# Crystals of space group P2_1 that contain germanium, lattice parameter c and density

The following 12 crystals of space group P2_1 that contain germanium are listed with their lattice parameter c and density, as calculated in CP2K with PBEsol. Mean atomic masses are taken from the formulas, not from the calculations.

```
crystal    c (Å)  mean atomic mass (u)  density (g/cm³)
CoReGe2    4.849                  97.6            11.76
PtRuSiGe   5.140                  99.2            10.83
CoPtSiGe   5.545                  88.7            10.65
MnPtSiGe   5.188                  87.7            10.32
NiRuGe2    4.787                  76.3             9.30
PdRuSiGe   4.891                  77.1             9.12
Co2SiGe    4.507                  54.6             7.98
Ni2SiGe    4.685                  54.5             7.41
Ba2SiGeO6  5.702                  47.1             4.65
SiGeN2O    5.407                  28.9             3.69
TiGeN2O    5.801                  32.9             3.50
SiGeO4     5.123                  27.5             2.91
```

Lattice parameter c: maximum 5.801 Å (TiGeN2O), minimum 4.507 Å (Co2SiGe). Sorting by density gives no clear pattern in lattice parameter c. The mean lattice parameter c is 5.508 Å among the 4 crystals that contain oxygen and 4.949 Å among the others.